The table lists the calculated band gap and mean nearest-neighbour distance of 14 single layers, obtained with r2SCAN in GPAW.

```json
[
  {"crystal": "CaCl2", "band gap (eV)": 6.404, "mean nearest-neighbour distance (Å)": 2.751},
  {"crystal": "MgBr2", "band gap (eV)": 5.124, "mean nearest-neighbour distance (Å)": 2.514},
  {"crystal": "SnO2", "band gap (eV)": 3.523, "mean nearest-neighbour distance (Å)": 2.086},
  {"crystal": "Bi2Br5Cl", "band gap (eV)": 3.408, "mean nearest-neighbour distance (Å)": 2.827},
  {"crystal": "BiBr3", "band gap (eV)": 3.351, "mean nearest-neighbour distance (Å)": 2.885},
  {"crystal": "Ga8TeSe3S4", "band gap (eV)": 2.445, "mean nearest-neighbour distance (Å)": 2.393},
  {"crystal": "SbTeCl", "band gap (eV)": 1.803, "mean nearest-neighbour distance (Å)": 2.908},
  {"crystal": "ZrHf3Se6S2", "band gap (eV)": 0.996, "mean nearest-neighbour distance (Å)": 2.623},
  {"crystal": "GaGe2SbS5", "band gap (eV)": 0.614, "mean nearest-neighbour distance (Å)": 2.592},
  {"crystal": "Nb2Pt2Te4Se3S", "band gap (eV)": 0.000, "mean nearest-neighbour distance (Å)": 2.545},
  {"crystal": "ZnIn2S4", "band gap (eV)": 0.000, "mean nearest-neighbour distance (Å)": 2.409},
  {"crystal": "TiReSe4", "band gap (eV)": 0.000, "mean nearest-neighbour distance (Å)": 2.513},
  {"crystal": "HfTaSe2S2", "band gap (eV)": 0.000, "mean nearest-neighbour distance (Å)": 2.530},
  {"crystal": "WSnSeS3", "band gap (eV)": 0.000, "mean nearest-neighbour distance (Å)": 2.466}
]
```

The mean nearest-neighbour distance of MgBr2 (2.514 Å) is close to that of TiReSe4 (2.513 Å), while the band gap is 5.124 eV and 0.000 eV respectively. The band gap of these crystals shows no clear dependence on their mean nearest-neighbour distance. Averaged over the 7 crystals that contain sulfur, the band gap is 0.579 eV, compared with 3.373 eV for the rest.